Crystals that contain aluminium, computed volume per atom and formation energy

Calculations with PBEsol in VASP were carried out for 9 crystals that contain aluminium. The table gives the resulting volume per atom and formation energy. The mean atomic mass listed in the table is not a calculated result. It follows directly from the chemical formula.

<table>
<tr><th>crystal</th><th>structure</th><th>mean atomic mass (u)</th><th>volume per atom (Å³)</th><th>formation energy (eV/atom)</th></tr>
<tr><td>AlAu</td><td>Pnma</td><td>111.98</td><td>17.01</td><td>−0.43</td></tr>
<tr><td>AlAuS2</td><td>R3m</td><td>72.02</td><td>21.53</td><td>−0.45</td></tr>
<tr><td>Al3Co</td><td>Imm2</td><td>34.97</td><td>13.59</td><td>−0.24</td></tr>
<tr><td>NbAlN2</td><td>P-6</td><td>36.98</td><td>10.56</td><td>−1.00</td></tr>
<tr><td>Zr2AlIn2CdNi4</td><td>Amm2</td><td>78.63</td><td>16.18</td><td>−0.31</td></tr>
<tr><td>AlCo4SiO8</td><td>F-43m</td><td>29.91</td><td>9.53</td><td>−1.61</td></tr>
<tr><td>KZr2AlO6</td><td>Fm-3m</td><td>34.45</td><td>13.89</td><td>−2.32</td></tr>
<tr><td>AlBiO3</td><td>cubic perovskite</td><td>56.79</td><td>10.58</td><td>−2.15</td></tr>
<tr><td>AlRu3Si2</td><td>P-3m1</td><td>64.39</td><td>12.47</td><td>−0.75</td></tr>
</table>

The largest volume per atom in the table belongs to AlAuS2, at 21.53 Å³. The smallest belongs to AlCo4SiO8, at 9.53 Å³. On the whole, the volume per atom is larger where the mean atomic mass is higher, though the tendency is not strict. AlBiO3 and KZr2AlO6 run against this tendency. AlBiO3 has the higher mean atomic mass of the two (56.79 u against 34.45 u), yet its volume per atom is smaller (10.58 Å³ against 13.89 Å³). Taking the 3 crystals that contain oxygen as a group gives a mean volume per atom of 11.33 Å³, compared with 15.22 Å³ for the rest of the table.